Using MS2 in VASP, we computed the effective electron mass and effective hole mass of 9 crystals that contain indium. The table summarizes these results. Before computing these properties, we relaxed each structure with PBE. The calculations do not produce the mean atomic mass. We obtain it from the formula of each crystal.

| crystal | structure | electron mass (mₑ) | hole mass (mₑ) | mean atomic mass (u) |
|---|---|---|---|---|
| Al7InN8 | P3m1 | 0.466 | 0.8 | 26.0 |
| ScAlIn2N4 | P4mm | 0.135 | 0.6 | 44.7 |
| AlInAsP | Pm | 0.109 | 0.2 | 61.9 |
| AlGaIn2As2P2 | Pm | 0.072 | 0.1 | 67.3 |
| Ga3InN4 | Pm | 0.094 | 0.3 | 47.5 |
| In3AsP2 | C222_1 | 0.038 | 0.1 | 80.2 |
| In3AsP2 | Imm2 | 0.038 | 0.1 | 80.2 |
| ScInN2 | P3m1 | 0.197 | 0.6 | 46.9 |
| AlGaIn2As2P2 | P1 | 0.082 | 0.2 | 67.3 |

The 5 crystals that contain phosphorus have a mean effective electron mass of 0.068 mₑ. The remaining crystals average 0.223 mₑ. A higher mean atomic mass usually goes with a smaller effective electron mass in this set. An exception appears for AlInAsP and Ga3InN4. Their mean atomic masses are 61.9 u and 47.5 u, so the mean atomic mass of AlInAsP is higher. Their effective electron masses are 0.109 mₑ and 0.094 mₑ, so the effective electron mass of AlInAsP is larger.